### Density, volume per atom and formation energy of crystals that contain nitrogen

The rows hold 9 crystals that contain nitrogen. Their density, volume per atom and formation energy are calculated values, obtained with rev-vdW-DF2 in CP2K. The mean atomic mass was not computed. It is read off the chemical formula.

| crystal | mean atomic mass (u) | density (g/cm³) | volume per atom (Å³) | formation energy (eV/atom) |
|---|---|---|---|---|
| Al2B2AsN3 (P-6m2) | 24.1 | 2.538 | 15.7 | 1.201 |
| B2AsN (Pmm2) | 27.6 | 3.356 | 13.7 | 0.066 |
| Zn3MoN4 (Pmn2_1) | 43.5 | 5.813 | 12.4 | −0.341 |
| Tc2N3F3 (C2) | 36.6 | 4.911 | 12.5 | −0.859 |
| Al3GaInB3N8 (Pm) | 25.6 | 4.503 | 9.4 | −0.887 |
| TaWN2 (P-6m2) | 98.2 | 15.605 | 10.4 | −0.899 |
| Al5InN6 (P3m1) | 27.8 | 4.034 | 11.4 | −1.297 |
| ScAl4InN6 (Cm) | 29.3 | 4.083 | 11.9 | −1.392 |
| Ta5NbN6 (Pmm2) | 90.1 | 13.917 | 10.8 | −1.465 |

Sort the rows by volume per atom, and the formation energy mostly rises along with it. Exceptions exist. Take ScAl4InN6: its volume per atom, 11.9 Å³, is larger than that of Al3GaInB3N8, 9.4 Å³. Yet its formation energy, −1.392 eV/atom, is lower than that of Al3GaInB3N8, −0.887 eV/atom.